Calculated elastic constant C11, volume per atom and density of elemental crystals

Calculations with optB88-vdW in SIESTA provided the elastic constant C11, volume per atom and density of the 10 elemental crystals in the table.

```
crystal      C11 (GPa)  volume per atom (Å³)  density (g/cm³)
Fe (bcc)        297.22                 11.28             8.22
Te (P3_121)      66.35                 34.29             6.18
C (diamond)    1017.85                  5.85             3.41
Te (Pm-3m)      109.01                 33.60             6.31
Ni (fcc)        299.85                 10.75             9.07
Na (bcc)         12.45                 35.64             1.07
Au (bcc)        160.01                 17.91            18.26
Pm (fcc)         59.35                 33.09             7.27
Cd (R-3m)        50.12                 22.30             8.37
Li (bcc)         14.90                 19.76             0.58
```

Crystals with a higher elastic constant C11 tend to have a smaller volume per atom, although not without exception. Te (P3_121) and Li do not follow this trend. Te (P3_121) has the higher elastic constant C11 (66.35 GPa against 14.90 GPa), but its volume per atom is larger (34.29 Å³ against 19.76 Å³). The highest elastic constant C11 in the table is found for C, with 1017.85 GPa. The lowest elastic constant C11 is that of Na, with 12.45 GPa.